## Crystals of two elements: band gaps

Below are the band gaps of 8 crystals of two elements. The calculations used HISS as implemented in the unnamed plane-wave code. The geometries used here come from earlier relaxations with r2SCAN. Unlike the other columns, the mean atomic mass is fixed by the formula alone.

```
crystal,structure,mean atomic mass (u),band gap (eV)
Si11Ge,P3m1,31.80,1.17
Cu2O,Pn-3m,47.70,2.85
ZnS,P6_3mc,48.72,3.96
Cr3Rh,Pm-3n,64.72,0.00
SiGe5,Imm2,65.21,1.27
TiAu,P4/nmm,122.42,0.00
NbIr,P4/mmm,142.56,0.00
AuSn,P2_1/m,157.84,0.00
```

Compared pair by pair, the crystal whose band gap is larger usually has the lower mean atomic mass. ZnS and Si11Ge go against this tendency. ZnS has the larger band gap (3.96 eV against 1.17 eV), yet its mean atomic mass is higher: 48.72 u against 31.80 u.